**Crystals of space group P4mm compared by minimum direct gaps**

For 7 crystals of space group P4mm, minimum direct gaps were computed using HSE03 in VASP 6.6.1, and the results are collected below. Before these calculations, all structures had been relaxed using r2SCAN. Mean atomic mass follows from the chemical formula alone and is given for comparison.

| crystal | mean atomic mass (u) | minimum direct gap (eV) |
|---|---|---|
| YScGa2N4 | 41.17 | 1.36 |
| YScIn2N4 | 52.44 | 1.52 |
| Ba2TiSnO6 | 53.72 | 4.35 |
| HfSnPb2O6 | 80.76 | 3.71 |
| K2TaNbO6 | 44.80 | 3.51 |
| YScAl2N4 | 30.48 | 1.05 |
| ZrSnPb2O6 | 72.03 | 3.65 |

Crystals with a larger minimum direct gap mostly have a higher mean atomic mass as well, though not in every case. Compare Ba2TiSnO6 with HfSnPb2O6. The minimum direct gap of Ba2TiSnO6 is 4.35 eV, that of HfSnPb2O6 3.71 eV, and yet the mean atomic mass of Ba2TiSnO6 (53.72 u) is lower than that of HfSnPb2O6 (80.76 u). Averaged over the 4 crystals that contain oxygen, the minimum direct gap is 3.80 eV, against 1.31 eV for the rest.